Crystals that contain indium: calculated Young's modulus and mean nearest-neighbour distance

For 14 crystals that contain indium, the Young's modulus and mean nearest-neighbour distance were calculated with MACE-MPA-0 using MACE, and the results are collected in the following table.

```
crystal        structure  Young's modulus (GPa)  mean nearest-neighbour distance (Å)
AlInAg2Te4           I-4                     34                                 2.73
GaIn2Sb3            C222                     52                                 2.75
Al2In4B2SbAs7       Amm2                     60                                 2.38
InAg5              P-62m                     61                                 2.97
AlInP2             P-6m2                     68                                 2.52
Li2TmIn          Heusler                     77                                 2.95
Zr2InCuAu           Cmmm                     89                                 2.74
Ga5InAs3P3            Pm                     92                                 2.42
Zr2AlIn2CdNi4       Amm2                     94                                 2.62
In2Ni3Pd           P-6m2                    109                                 2.58
Al2InCu3O6          C2/m                    152                                 1.91
ScIn3O6              R-3                    171                                 2.12
AlIn2N3            P-3m1                    261                                 2.24
ScAl5In2N8          P2/m                    324                                 2.10
```

On the whole, the mean nearest-neighbour distance runs against the Young's modulus, with crystals of higher Young's modulus mostly showing a smaller mean nearest-neighbour distance. The trend does not hold for every pair. For Zr2InCuAu the Young's modulus is 89 GPa, higher than the 60 GPa of Al2In4B2SbAs7, but the mean nearest-neighbour distance of Zr2InCuAu is 2.74 Å, which is larger than the 2.38 Å found for Al2In4B2SbAs7. InAg5 and AlInAg2Te4 also go against the tendency. Although the Young's modulus of InAg5 is higher (61 GPa compared with 34 GPa for AlInAg2Te4), its mean nearest-neighbour distance of 2.97 Å is larger than the 2.73 Å found for AlInAg2Te4. The two ends of the range in mean nearest-neighbour distance are marked by InAg5, with 2.97 Å, and by Al2InCu3O6, with 1.91 Å. The Young's modulus is nearly identical for Al2In4B2SbAs7 and InAg5, at 60 GPa and 61 GPa, but their mean nearest-neighbour distance differs markedly, being 2.38 Å and 2.97 Å respectively.